**Calculated elastic constant C12, elastic constant C11, elastic constant C13 and density for a set of crystals that contain niobium**

For 16 crystals that contain niobium, the elastic constant C12, elastic constant C11, elastic constant C13 and density given below were computed with MACE at the MACE-MPA-0 level.

```
crystal      structure  C12 (GPa)  C11 (GPa)  C13 (GPa)  density (g/cm³)
LiNbS3            R-3c         63        113      46.02              3.3
Li2NbBiO6          R-3         65        209      82.05              5.7
Rb2KTa2NbO9       P3m1         66        201      35.91              6.5
ScNbSi2O8        I-4m2         72        339     140.81              4.1
SrCaNb2O6       P4/mmm         98        354      93.85              5.1
CaNbSO2         P4/mmm        101        334      57.82              4.1
TaNbP2           P-6m2        116        282     127.23              9.0
SrNb2SnO6       P4/mmm        118        327     119.19              5.9
TiNb2        CdI2 type        134        176     121.43              7.2
NbAlMo            P3m1        154        301     137.50              7.3
Nb5Co11           P4mm        178        265     179.54              9.0
Ta3NbN4           P3m1        194        265     211.76             11.3
NbCr2WN2          P4mm        239        440     154.09             10.2
TaNb2CN2         P-6m2        251        532     204.17             10.2
TaNb3C2N2         R-3m        253        498     281.06              9.5
HfTaNb2C4        P-6m2        321        394     140.48              9.2
```

With some exceptions, the crystals with a higher elastic constant C12 also show a higher density. This tendency is not without exceptions. Although HfTaNb2C4 has the higher elastic constant C12 (321 GPa against 194 GPa for Ta3NbN4), its density of 9.2 g/cm³ is lower than that of Ta3NbN4, 11.3 g/cm³. Another deviation is found for CaNbSO2 relative to Rb2KTa2NbO9. Despite a higher elastic constant C12 (101 GPa versus 66 GPa), CaNbSO2 has a density of 4.1 g/cm³, which is lower than the 6.5 g/cm³ obtained for Rb2KTa2NbO9. Crystals that contain nitrogen, 4 in number, show a mean density of 10.3 g/cm³, whereas the others show a mean of 6.4 g/cm³.